# Calculated net spin moments per atom for crystals that contain manganese

The table below lists the net spin moments per atom of 6 crystals that contain manganese, which I calculated with rev-vdW-DF2 in VASP. Structural relaxation was done separately, with PBEsol, before the calculations reported here. I derived the mean atomic mass from each formula. It is not an output of the calculations.

| crystal | net moment per atom (μB) | mean atomic mass (u) |
|---|---|---|
| Mn2CuSn (Ama2) | 1.1 | 73.03 |
| MnHgTeSe (P3m1) | 1.2 | 115.52 |
| Mn3Ni3AsP2 (P-6) | 0.7 | 53.08 |
| VMnO4 (Cmmm) | 0.5 | 28.31 |
| NaLiMn3Te4 (Cm) | 1.6 | 78.35 |
| MnFeNiPt (P4mm) | 1.8 | 91.14 |

No crystal in the table exceeds MnFeNiPt in net spin moment per atom (1.8 μB), and none falls below VMnO4 (0.5 μB). Sorting the table by mean atomic mass puts most crystals in a similar order by net spin moment per atom, so a higher mean atomic mass usually means a larger net spin moment per atom. I find that MnHgTeSe and NaLiMn3Te4 break the tendency. MnHgTeSe has the higher mean atomic mass (115.52 u to 78.35 u), while its net spin moment per atom, 1.2 μB, is smaller than that of NaLiMn3Te4, 1.6 μB.